Point defects in crystals that contain silicon: distance to the site's neighbours and substitution energy

The table below lists the distance to the site's neighbours and substitution energy of 10 point defects in crystals that contain silicon, all calculated with PBEsol in GPAW 26.7.0.

| crystal | crystal structure | defect | mean distance to neighbours (Å) | substitution energy (eV) |
|---|---|---|---|---|
| Si | diamond | Sb-doped, cell of 54 atoms | 2.55 | 0.86 |
| SiC | P6_3mc | Al-doped, cell of 32 atoms | 1.98 | 1.79 |
| Ta3SiGe5 | C2 | Hf-doped, cell of 27 atoms | 2.80 | -0.64 |
| TiSi4C5 | Cm | P-doped, cell of 30 atoms | 1.81 | 0.89 |
| Si3Ge4C | R3m | Al-doped, cell of 32 atoms | 2.37 | -1.19 |
| Si3Sn | P-4m2 | As-doped, cell of 32 atoms | 2.44 | 0.14 |
| SiGe | Imm2 | As-doped, −1% biaxial strain in the (001) plane, cell of 32 atoms | 2.45 | 0.32 |
| Si5Ge3 | R3m | Sb-doped, cell of 32 atoms | 2.57 | 0.90 |
| SrAlSi | P-6m2 | Ga-doped, cell of 24 atoms | 2.46 | 0.05 |
| Si7Ge | Pm | Ga-doped, cell of 32 atoms | 2.40 | 0.64 |

Looking down the distance to the site's neighbours column, the largest value belongs to Hf-doped Ta3SiGe5 (2.80 Å) and the smallest to P-doped TiSi4C5 (1.81 Å). Sorting by distance to the site's neighbours leaves the substitution energy scattered without a clear pattern. The distance to the site's neighbours of Al-doped Si3Ge4C, 2.37 Å, is very close to that of Ga-doped Si7Ge, 2.40 Å. Their substitution energy is not: -1.19 eV for Al-doped Si3Ge4C and 0.64 eV for Ga-doped Si7Ge.